**Density of states near the Fermi level, surface energy and mean nearest-neighbour distance for a set of films with (001) faces that contain carbon**

Calculations with PBEsol in Quantum ESPRESSO 7.5 gave the density of states near the Fermi level, surface energy and mean nearest-neighbour distance of 8 films with (001) faces that contain carbon, which are collected in this table.

```json
[
  {"crystal": "Ta2VC3(001)", "crystal structure": "Immm", "film": "4.6 Å", "DOS within 0.2 eV of the Fermi level (states/eV per atom)": 0.72, "surface energy (J/m²)": 3.9, "mean nearest-neighbour distance (Å)": 2.119},
  {"crystal": "Ti4VCN4(001)", "crystal structure": "Immm", "film": "7.4 Å", "DOS within 0.2 eV of the Fermi level (states/eV per atom)": 0.59, "surface energy (J/m²)": 3.1, "mean nearest-neighbour distance (Å)": 2.020},
  {"crystal": "Ti3CN2(001)", "crystal structure": "Immm", "film": "9.0 Å", "DOS within 0.2 eV of the Fermi level (states/eV per atom)": 0.48, "surface energy (J/m²)": 3.0, "mean nearest-neighbour distance (Å)": 2.053},
  {"crystal": "Nb3CN2(001)", "crystal structure": "Immm", "film": "18.8 Å", "DOS within 0.2 eV of the Fermi level (states/eV per atom)": 0.43, "surface energy (J/m²)": 2.1, "mean nearest-neighbour distance (Å)": 2.149},
  {"crystal": "TaC(001)", "crystal structure": "rock salt", "film": "4.4 Å", "DOS within 0.2 eV of the Fermi level (states/eV per atom)": 0.36, "surface energy (J/m²)": 2.0, "mean nearest-neighbour distance (Å)": 2.143},
  {"crystal": "Ta2NbC3(001)", "crystal structure": "I4/mmm", "film": "13.4 Å", "DOS within 0.2 eV of the Fermi level (states/eV per atom)": 0.29, "surface energy (J/m²)": 1.7, "mean nearest-neighbour distance (Å)": 2.168},
  {"crystal": "TiC(001)", "crystal structure": "rock salt", "film": "6.4 Å", "DOS within 0.2 eV of the Fermi level (states/eV per atom)": 0.20, "surface energy (J/m²)": 1.9, "mean nearest-neighbour distance (Å)": 2.111},
  {"crystal": "HfC(001)", "crystal structure": "rock salt", "film": "13.8 Å", "DOS within 0.2 eV of the Fermi level (states/eV per atom)": 0.13, "surface energy (J/m²)": 1.9, "mean nearest-neighbour distance (Å)": 2.260}
]
```

The calculated density of states near the Fermi level was highest for Ta2VC3(001) (0.72 states/eV per atom) and lowest for HfC(001) (0.13 states/eV per atom). The surface energy tended to follow the density of states near the Fermi level. Crystals whose density of states near the Fermi level was higher generally showed a higher surface energy. One counterexample was Ta2NbC3(001), whose density of states near the Fermi level of 0.29 states/eV per atom was higher than that of HfC(001), at 0.13 states/eV per atom. Its surface energy, 1.7 J/m², was nevertheless lower than the 1.9 J/m² found for HfC(001).